# Crystals of four elements and their calculated density and mean nearest-neighbour distance

For 8 crystals of four elements, the density and mean nearest-neighbour distance given here were obtained from AM05 calculations carried out with SIESTA. The mean atomic mass listed in the table is not a result of the calculations but follows directly from the chemical formula.

```json
[
  {"crystal": "SnPb2Se2S", "structure": "Immm", "density (g/cm³)": 7.2, "mean nearest-neighbour distance (Å)": 2.986, "mean atomic mass (u)": 120.52},
  {"crystal": "BaPbPI", "structure": "Pmm2", "density (g/cm³)": 4.4, "mean nearest-neighbour distance (Å)": 2.978, "mean atomic mass (u)": 125.60},
  {"crystal": "Mg6AsP2Br3", "structure": "R32", "density (g/cm³)": 2.8, "mean nearest-neighbour distance (Å)": 2.669, "mean atomic mass (u)": 43.53},
  {"crystal": "TiInCN", "structure": "P4/mmm", "density (g/cm³)": 6.8, "mean nearest-neighbour distance (Å)": 2.218, "mean atomic mass (u)": 47.18},
  {"crystal": "BaCaTi2O6", "structure": "P4/mmm", "density (g/cm³)": 5.1, "mean nearest-neighbour distance (Å)": 2.102, "mean atomic mass (u)": 36.91},
  {"crystal": "Zr2HfTiO8", "structure": "C222", "density (g/cm³)": 5.5, "mean nearest-neighbour distance (Å)": 2.008, "mean atomic mass (u)": 44.73},
  {"crystal": "SrAl2SnO6", "structure": "P4/mmm", "density (g/cm³)": 5.7, "mean nearest-neighbour distance (Å)": 2.003, "mean atomic mass (u)": 35.63},
  {"crystal": "Li2ZrMoO6", "structure": "R3", "density (g/cm³)": 4.3, "mean nearest-neighbour distance (Å)": 1.950, "mean atomic mass (u)": 29.70}
]
```

In general, a higher mean atomic mass goes along with a larger mean nearest-neighbour distance in this set. The tendency does not hold for every pair. BaPbPI has the higher mean atomic mass (125.60 u against 120.52 u for SnPb2Se2S), yet its mean nearest-neighbour distance of 2.978 Å is smaller than that of SnPb2Se2S, at 2.986 Å. At one end of the range stands SnPb2Se2S, whose mean nearest-neighbour distance of 2.986 Å is the largest in the table, and at the other end Li2ZrMoO6, with 1.950 Å.